Comparing volume per atom, elastic constant C13, shear modulus and bulk modulus across crystals of space group P4/mmm

In this section we compare 7 crystals of space group P4/mmm. With rev-vdW-DF2 in CP2K, we calculate their volume per atom, elastic constant C13, shear modulus and bulk modulus, which the table lists.

```
crystal,volume per atom (Å³),C13 (GPa),shear modulus (GPa),bulk modulus (GPa)
CaYAsS,23.8,22,49.98,69.6
Ge2TeSe,25.4,3,39.54,52.6
CaYSbS,26.9,18,39.51,58.7
Ag3Au,17.5,101,31.15,113.3
Sn2TeS,30.0,7,26.79,43.8
Sn2TeSe,31.1,6,26.12,42.5
Pb2TeSe,33.3,7,24.90,42.2
```

Most crystals follow one pattern here: the larger the volume per atom, the lower the bulk modulus. Compared with Ge2TeSe, CaYSbS goes against the trend. It has a larger volume per atom, 26.9 Å³ instead of 25.4 Å³, and still its bulk modulus of 58.7 GPa is higher than the 52.6 GPa of Ge2TeSe. For the bulk modulus, we find a mean of 45.3 GPa among the 4 crystals that contain tellurium and a mean of 80.5 GPa among the others.